We calculate the band gaps of 10 crystals of three elements with HSEsol, using VASP, and collect the results in the table below. You start from structures that were already relaxed with r2SCAN. Unlike the other columns, the mean atomic mass comes from the chemical formula, not from a calculation.

```
crystal	structure	mean atomic mass (u)	band gap (eV)
RbCaF3	cubic perovskite	36.5	8.555
Al4GaSb5	R3m	78.6	1.318
Li2CuSb	Heusler	49.8	0.000
GaIn3Te4	I422	115.6	0.483
MgSnO2	Imma	43.8	2.506
Ga4Sb3As	Cm	89.9	0.384
In5As4P	R3m	90.5	0.407
GaIn3S6	R3	60.7	1.239
V3MoO8	C2/m	31.4	0.000
Sr3SeO2	P-3m1	62.3	2.534
```

The mean atomic mass goes up and down with no clear dependence on the band gap.